We calculated the bulk modulus, Young's modulus and band gap of 6 crystals of space group R32 with PBE, using CP2K 2026.2. The results are listed below.

\begin{tabular}{lrrr}
\hline
crystal & bulk modulus (GPa) & Young's modulus (GPa) & band gap (eV) \\
\hline
ScAlO3 & 198 & 261 & 4.3 \\
LiTa2AgO6 & 147 & 199 & 2.0 \\
CaHfS3 & 69 & 71 & 1.8 \\
GaBiO3 & 141 & 127 & 1.4 \\
Nb3V3As2 & 181 & 227 & 0.0 \\
Ta3P2C & 221 & 275 & 0.0 \\
\hline
\end{tabular}

Knowing the band gap of a crystal in this table tells little about its Young's modulus. The mean band gap is 2.6 eV among the 3 crystals that contain oxygen and 0.6 eV among the rest.